Table of minimum direct gaps for crystals of two elements

The table lists the calculated minimum direct gaps of 10 crystals of two elements, obtained with r2SCAN+rVV10 in VASP. Prior to these calculations, the structures were relaxed with PBE+D3(BJ). The mean atomic mass is not computed but derived from the chemical formula.

| crystal | structure | mean atomic mass (u) | minimum direct gap (eV) |
|---|---|---|---|
| BaCl2 | Pnma | 69.41 | 5.5 |
| BaCl2 | CdI2 type | 69.41 | 5.4 |
| GeO2 | P4_2/nmc | 34.88 | 2.8 |
| PbI2 | CdI2 type | 153.67 | 2.5 |
| PI3 | R-3 | 102.92 | 2.3 |
| Sb2O3 | Pccn | 58.30 | 2.2 |
| SnS2 | CdI2 type | 60.94 | 2.2 |
| SnS2 | P6_3mc | 60.94 | 1.7 |
| GaSe | R3m | 74.35 | 1.2 |
| Sb2Se3 | Pnma | 96.09 | 1.0 |

Across the table, the minimum direct gap gives no clear indication of the mean atomic mass. Of all entries, BaCl2 (Pnma) has the largest minimum direct gap and Sb2Se3 the smallest minimum direct gap, with 5.5 eV and 1.0 eV.